## Crystals that contain germanium: mean nearest-neighbour distance and density

This data set lists the mean nearest-neighbour distance and density of 7 crystals that contain germanium, all calculated with r2SCAN in VASP.

| crystal | structure | mean nearest-neighbour distance (Å) | density (g/cm³) |
|---|---|---|---|
| YGe3H3O6 | R3m | 1.4132 | 3.541 |
| CuGeP2 | Ama2 | 2.2624 | 4.436 |
| Ni4Si3Ge | Pm | 2.2792 | 6.638 |
| V4GeSn3 | Cm | 2.5638 | 6.605 |
| NbGe2 | I4/mmm | 2.7683 | 8.124 |
| CdGeBi2 | I-42d | 2.7962 | 7.186 |
| Zr4GeBi7 | Pm | 3.0248 | 10.176 |

In most cases, a crystal whose density is higher also has a mean nearest-neighbour distance that is larger, although there are exceptions. Compare Ni4Si3Ge with V4GeSn3. Although Ni4Si3Ge has the higher density (6.638 g/cm³, against 6.605 g/cm³ for V4GeSn3), its mean nearest-neighbour distance of 2.2792 Å is smaller than the 2.5638 Å of V4GeSn3. Zr4GeBi7 has the highest density in this set, 10.176 g/cm³, while YGe3H3O6 has the lowest, 3.541 g/cm³.